Listed below are 7 crystals that contain lanthanum together with their volume per atom and density. These values were obtained from MACE-MPA-0 calculations in MACE. It should be kept in mind that the mean atomic mass follows from the composition and was not calculated.

| crystal | structure | mean atomic mass (u) | volume per atom (Å³) | density (g/cm³) |
|---|---|---|---|---|
| SrLaTiFeO6 | F-43m | 43 | 12.4 | 5.726 |
| La4Zr2SiO12 | R-3 | 50 | 13.0 | 6.447 |
| La2ZnMoO6 | R-3 | 54 | 13.1 | 6.784 |
| LaSi | Pnma | 83 | 25.2 | 5.507 |
| La3Ga | Cu3Au type | 122 | 30.0 | 6.724 |
| LaYSb2Te2 | P4mm | 121 | 30.2 | 6.653 |
| LaI | NiAs type | 133 | 33.4 | 6.608 |

At 33.4 Å³, the volume per atom of LaI is the largest in this set. That of SrLaTiFeO6, at 12.4 Å³, is the smallest. A tendency is apparent: where the volume per atom is larger, the mean atomic mass is usually higher as well. The tendency is not followed by LaYSb2Te2 and La3Ga. Here LaYSb2Te2 has the larger volume per atom, 30.2 Å³ compared with 30.0 Å³, while its mean atomic mass of 121 u is lower than the value of 122 u for La3Ga.